## Films with (110) faces that contain nitrogen: mean nearest-neighbour distance, minimum direct gap, surface energy and ionisation energy

Using r2SCAN in the unnamed plane-wave code, we calculated the mean nearest-neighbour distance, minimum direct gap, surface energy and ionisation energy of 14 films with (110) faces that contain nitrogen, and the results are listed below.

| crystal | crystal structure | film | mean nearest-neighbour distance (Å) | minimum direct gap (eV) | surface energy (J/m²) | ionisation energy (eV) |
|---|---|---|---|---|---|---|
| BN(110) | zinc blende | 7.6 Å | 1.51 | 3.72 | 2.975 | 6.8 |
| Si2N2O(110) | Cmc2_1 | 14.1 Å | 1.65 | 4.51 | 2.031 | 6.9 |
| LiGe2N3(110) | Cmc2_1 | 14.3 Å | 1.84 | 3.03 | 1.524 | 5.9 |
| AlN(110) | zinc blende | 15.6 Å | 1.86 | 3.54 | 2.518 | 5.8 |
| GaN(110) | zinc blende | 9.5 Å | 1.90 | 2.01 | 2.021 | 5.9 |
| Mg2SbN3(110) | Cmc2_1 | 10.2 Å | 1.98 | 1.49 | 1.755 | 5.6 |
| ScN(110) | zinc blende | 5.1 Å | 2.04 | 1.84 | 1.750 | 3.6 |
| ScAlN2(110) | P4/mmm | 12.9 Å | 2.09 | 1.62 | 1.108 | 3.7 |
| Sc3In2N5(110) | C2/m | 9.1 Å | 2.12 | 1.00 | 2.368 | 4.1 |
| NbN(110) | I4_1md | 13.4 Å | 2.17 | 0.48 | 2.949 | 2.9 |
| YSc3InN5(110) | I4mm | 4.6 Å | 2.17 | 1.22 | 1.097 | 3.4 |
| YSc2N3(110) | I4/mmm | 6.9 Å | 2.22 | 0.53 | 1.133 | 3.3 |
| Ba3ZnN2O(110) | P4/mmm | 8.6 Å | 2.27 | 0.78 | 0.426 | 2.4 |
| La2SeNF(110) | C2/m | 11.4 Å | 2.46 | 2.41 | 0.916 | 4.6 |

There is a general tendency for the ionisation energy to be higher in crystals whose minimum direct gap is larger. Counterexample: ScN(110), minimum direct gap 1.84 eV, ionisation energy 3.6 eV, against Mg2SbN3(110), minimum direct gap 1.49 eV, ionisation energy 5.6 eV. The minimum direct gap is larger for ScN(110), the ionisation energy lower. Of the crystals listed, 5 contain scandium. Their mean minimum direct gap is 1.24 eV, while the others have a mean of 2.44 eV. The largest minimum direct gap in the table belongs to Si2N2O(110) (4.51 eV). The smallest minimum direct gap belongs to NbN(110) (0.48 eV).